Results for point defects in crystals that contain gallium: change in volume per atom and distance to the site's neighbours

Calculated quantities: change in volume per atom and distance to the site's neighbours. Set: 12 point defects in crystals that contain gallium. Method: PBE. Program: VASP 6.6.1.

```json
[
  {"crystal": "GaCuPCl", "crystal structure": "I2_12_12_1", "defect": "25% Si", "change in volume (%)": 6.604, "mean distance to neighbours (Å)": 2.173},
  {"crystal": "GaAlN2", "crystal structure": "P3m1", "defect": "16.7% Cd", "change in volume (%)": 3.709, "mean distance to neighbours (Å)": 2.212},
  {"crystal": "GaInAsP", "crystal structure": "Cm", "defect": "12.5% Te", "change in volume (%)": 2.668, "mean distance to neighbours (Å)": 2.782},
  {"crystal": "AlGa2N3", "crystal structure": "P3m1", "defect": "16.7% C", "change in volume (%)": 1.593, "mean distance to neighbours (Å)": 2.023},
  {"crystal": "GaInAs2", "crystal structure": "P3m1", "defect": "Sn-doped, cell of 36 atoms", "change in volume (%)": 1.228, "mean distance to neighbours (Å)": 2.726},
  {"crystal": "GaBP2", "crystal structure": "P-4m2", "defect": "12.5% Cd", "change in volume (%)": 1.023, "mean distance to neighbours (Å)": 2.442},
  {"crystal": "Al2GaInSb2As2", "crystal structure": "Pm", "defect": "Pb-doped, +1.2% biaxial strain in the (001) plane, cell of 32 atoms", "change in volume (%)": 0.773, "mean distance to neighbours (Å)": 2.894},
  {"crystal": "GaBi", "crystal structure": "zinc blende", "defect": "Hg-doped, cell of 32 atoms", "change in volume (%)": 0.588, "mean distance to neighbours (Å)": 2.887},
  {"crystal": "GaIn3N4", "crystal structure": "P-43m", "defect": "6.25% C", "change in volume (%)": 0.540, "mean distance to neighbours (Å)": 2.140},
  {"crystal": "GaMo3", "crystal structure": "Pm-3n", "defect": "12.5% Zn", "change in volume (%)": 0.005, "mean distance to neighbours (Å)": 2.772},
  {"crystal": "Al2Ga3As2P3", "crystal structure": "Cm", "defect": "Si-doped, cell of 30 atoms", "change in volume (%)": -0.038, "mean distance to neighbours (Å)": 2.423},
  {"crystal": "Al5GaP6", "crystal structure": "C222", "defect": "10% Si", "change in volume (%)": -1.236, "mean distance to neighbours (Å)": 2.309}
]
```

Sorting the entries by distance to the site's neighbours does not produce any recognizable order in change in volume per atom. The 3 crystals that contain nitrogen have a mean distance to the site's neighbours of 2.125 Å. The others have a mean of 2.601 Å.